### Computed maximum zone-centre phonon frequency without LO shift and lattice parameter a across crystals of space group P6_3/mmc that contain carbon

The table below lists the maximum zone-centre phonon frequency without LO shift and lattice parameter a of 7 crystals of space group P6_3/mmc that contain carbon, calculated with SevenNet-l3i5 in SevenNet.

| crystal | max. phonon at Γ, no LO shift (cm⁻¹) | a (Å) |
|---|---|---|
| Ta2Al3C4 | 858 | 3.30 |
| Nb2Al3C4 | 860 | 3.30 |
| Ta3Al3C5 | 864 | 3.28 |
| SiGe3C2 | 307 | 3.14 |
| V2SnC | 554 | 3.12 |
| Mo3SiC2 | 494 | 3.07 |
| C | 1413 | 2.51 |

Sorting by maximum zone-centre phonon frequency without LO shift does not bring the lattice parameters a into any recognisable pattern.